# Computed values of density, mean nearest-neighbour distance and density of states near the Fermi level for crystals that contain boron

I used VASP 6.6.1 with MS2 to calculate the density, mean nearest-neighbour distance and density of states near the Fermi level of 13 crystals that contain boron. The table collects the results. The mean atomic mass is listed for reference and follows from the formula alone.

\begin{tabular}{lrrrrr}
\hline
crystal & structure & density (g/cm³) & mean nearest-neighbour distance (Å) & mean atomic mass (u) & DOS within 0.2 eV of the Fermi level (states/eV per atom) \\
\hline
Al2B2PN3 & Pmm2 & 3.26 & 1.74 & 18.6 & 0.16 \\
GaBSbN & Pmn2\_1 & 6.14 & 1.85 & 54.1 & 0.08 \\
LaB6 & Pm-3m & 4.79 & 1.85 & 29.1 & 0.13 \\
Cr3B4 & Immm & 6.05 & 1.91 & 28.5 & 0.56 \\
TiB2 & P6/mmm & 4.54 & 1.95 & 23.2 & 0.13 \\
WB2 & P6/mmm & 13.01 & 1.95 & 68.5 & 0.48 \\
BP & NiAs type & 3.45 & 2.16 & 20.9 & 0.24 \\
GaBSbAs & P3m1 & 5.95 & 2.25 & 69.3 & 0.41 \\
Ti3AlB & Pm-3m & 3.91 & 2.30 & 36.3 & 0.57 \\
Hf4BC3 & Pm-3m & 12.54 & 2.33 & 95.1 & 0.26 \\
Sc3TlB & Pm-3m & 5.67 & 2.53 & 70.0 & 0.79 \\
Sc3PbB & Pm-3m & 5.71 & 2.53 & 70.6 & 0.23 \\
Sc3InB & Pm-3m & 4.21 & 2.54 & 52.1 & 0.87 \\
\hline
\end{tabular}

The mean nearest-neighbour distance tends to grow with the density of states near the Fermi level, with some exceptions. One deviation concerns Cr3B4 and Sc3PbB: with 0.56 states/eV per atom against 0.23 states/eV per atom, Cr3B4 has the higher density of states near the Fermi level, yet its mean nearest-neighbour distance, 1.91 Å, is smaller than the 2.53 Å of Sc3PbB. The density of states near the Fermi level of Sc3InB, 0.87 states/eV per atom, is the highest in the table, and that of GaBSbN, 0.08 states/eV per atom, is the lowest. For the crystals that contain scandium, 3 in all, the density of states near the Fermi level averages 0.63 states/eV per atom, while the others average 0.30 states/eV per atom.